**Films that contain oxygen: surface energy, band gap, mean nearest-neighbour distance and ionisation energy**

Below you will find 13 films that contain oxygen, each with its surface energy, band gap, mean nearest-neighbour distance and ionisation energy as calculated in the unnamed plane-wave code with r2SCAN.

```
crystal,crystal structure,film,surface energy (J/m²),band gap (eV),mean nearest-neighbour distance (Å),ionisation energy (eV)
SiGeO4(010),P2_1/c,4.4 Å,1.2,4.0,1.73,9.077
SiO2(0001),P3_221,5.4 Å,2.6,4.3,1.57,8.587
TiO2(001),P2_1/c,10.0 Å,0.9,3.2,1.83,8.032
BeO(101),P4_2/mnm,9.3 Å,1.8,6.2,1.56,7.494
MgSiO3(11-20),R-3,7.1 Å,1.6,4.2,1.76,6.891
TiZnO3(0001),R-3,4.6 Å,0.8,3.3,1.88,6.173
KLaHf2O6(100),I-42m,8.5 Å,1.3,4.1,2.12,6.108
MgZnO2(11-20),P3m1,9.8 Å,1.3,2.6,1.93,5.838
ScInCdO4(11-20),R3m,5.1 Å,1.2,1.8,2.04,5.530
Mg4Zn3O7(001),C2/m,13.4 Å,1.5,2.2,2.04,5.504
MgZn4O5(110),I4/mmm,8.5 Å,0.9,1.7,2.11,5.083
TiAlBi2O6(11-20),R-3,11.1 Å,0.3,1.6,1.92,4.752
LiLaTiO4(100),P4/nmm,5.6 Å,1.1,2.3,2.00,4.750
```

There is a tendency for a higher ionisation energy to go with a smaller mean nearest-neighbour distance. It is a tendency, not a strict rule. The tendency does not hold for KLaHf2O6(100) and TiAlBi2O6(11-20). Although KLaHf2O6(100) has a higher ionisation energy (6.108 eV against 4.752 eV), its mean nearest-neighbour distance (2.12 Å) is larger than that of TiAlBi2O6(11-20) (1.92 Å). The mean nearest-neighbour distance ranges from 1.56 Å for BeO(101) up to 2.12 Å for KLaHf2O6(100).